Electron affinity, ionisation energy and band gap of 7 films with (100) faces, from WC calculations in SIESTA. The structures used had been relaxed with PBEsol.

| crystal | crystal structure | film | electron affinity (eV) | ionisation energy (eV) | band gap (eV) |
|---|---|---|---|---|---|
| HfTiO4(100) | C2/m | 10.0 Å | 3.8 | 5.78 | 2.0 |
| Cd3Te2Se(100) | Imm2 | 6.8 Å | 3.7 | 5.39 | 1.7 |
| Hg5SeS4(100) | I-4m2 | 6.3 Å | 4.4 | 5.46 | 1.1 |
| AgAuS(100) | Cmcm | 6.7 Å | 4.1 | 5.17 | 1.1 |
| BiSbSe3(100) | Pnma | 11.6 Å | 4.3 | 5.26 | 1.0 |
| Ga3Sb2As(100) | Imm2 | 8.4 Å | 3.8 | 4.61 | 0.8 |
| BaCa2As2(100) | Cmc2_1 | 6.9 Å | 2.7 | 2.97 | 0.3 |

Mostly, a crystal with a higher ionisation energy also has a larger band gap. Hg5SeS4(100) and Cd3Te2Se(100) go against this. Hg5SeS4(100) has the higher ionisation energy (5.46 eV against 5.39 eV) but a smaller band gap (1.1 eV against 1.7 eV). The largest band gap belongs to HfTiO4(100) at 2.0 eV, the smallest band gap to BaCa2As2(100) at 0.3 eV.